**Mean nearest-neighbour distance, band gap and bulk modulus computed for crystals that contain oxygen**

For 6 crystals that contain oxygen, the mean nearest-neighbour distance, band gap and bulk modulus were calculated at the PBEsol level using VASP. The results are collected in the following table.

```
crystal      structure  mean nearest-neighbour distance (Å)  band gap (eV)  bulk modulus (GPa)
CaMgO2          P4/mmm                                 2.27          3.228               131.1
CdCo3O4          Pm-3m                                 2.18          0.000               183.0
CdO          rock salt                                 2.35          0.000               146.3
ZnBe3O4           Amm2                                 1.66          3.531               177.9
Mg3ZnSi4O12         C2                                 1.70          4.086               102.1
VZnO3             Cmcm                                 1.82          0.667               130.7
```

Split the table into the 3 crystals that contain zinc and the rest. The mean band gap is 2.761 eV for the first group and 1.076 eV for the second. As a rule, though not without exception, a crystal with a larger mean nearest-neighbour distance has a smaller band gap. An exception: CaMgO2 has a larger mean nearest-neighbour distance than CdCo3O4 (2.27 Å and 2.18 Å), but the band gap of CaMgO2, 3.228 eV, is larger than that of CdCo3O4, 0.000 eV.

The band gaps from PBEsol are usually below the measured ones.